We calculated the density of states near the Fermi level and net spin moment per atom of 11 films with (111) faces with PBE in FLEUR, and the results are listed below.

| crystal | crystal structure | film | DOS within 0.2 eV of the Fermi level (states/eV per atom) | net moment per atom (μB) |
|---|---|---|---|---|
| FeNi3(111) | – | 8 Å, Ni at the surface | 0.839 | 1.213 |
| Co2Ir4P3(111) | – | 10 Å, Co at the surface | 0.849 | 0.248 |
| Ni2Cu3Pt(111) | – | 13 Å, Pt at the surface | 0.996 | 0.190 |
| Co(111) | fcc | 14.2 Å | 1.089 | 1.662 |
| Fe(111) | bcc | 6.6 Å | 1.145 | 2.553 |
| GaFe3(111) | Cu3Au type | 4.2 Å | 1.158 | 1.867 |
| Zr2Ir3Ru3(111) | – | 9 Å, Ru at the surface | 1.220 | 0.000 |
| Fe3Pt(111) | Cu3Au type | 4.3 Å | 1.225 | 2.330 |
| MnNi6Pt(111) | – | 8 Å, Mn at the surface | 1.270 | 1.015 |
| MnFe4(111) | – | 8 Å, Mn at the surface | 1.283 | 2.759 |
| Ni(111) | fcc | 10.2 Å | 1.775 | 0.658 |

We looked for a connection between the density of states near the Fermi level and the net spin moment per atom in these data, but there is no clear one. Looking down the density of states near the Fermi level column, the largest value belongs to Ni(111) (1.775 states/eV per atom) and the smallest to FeNi3(111) (0.839 states/eV per atom). Zr2Ir3Ru3(111) and Fe3Pt(111) have nearly the same density of states near the Fermi level (1.220 states/eV per atom and 1.225 states/eV per atom), but their net spin moment per atom differs clearly (0.000 μB against 2.330 μB).